### Electron–phonon coupling constant and density of crystals of space group Pmn2_1

Listed here are 6 crystals of space group Pmn2_1 with their electron–phonon coupling constant and density, calculated at the PBEsol level using the unnamed code.

| crystal | electron–phonon coupling λ | density (g/cm³) |
|---|---|---|
| PdPtSiGe | 0.376 | 10.9 |
| NiPtSiGe | 0.297 | 10.4 |
| NiPtSi2 | 0.288 | 9.6 |
| AuSnSb | 0.428 | 9.6 |
| CuSnSb | 0.552 | 7.6 |
| NiPdSi2 | 0.292 | 6.9 |

I find no clear connection between the electron–phonon coupling constant and the density of these crystals.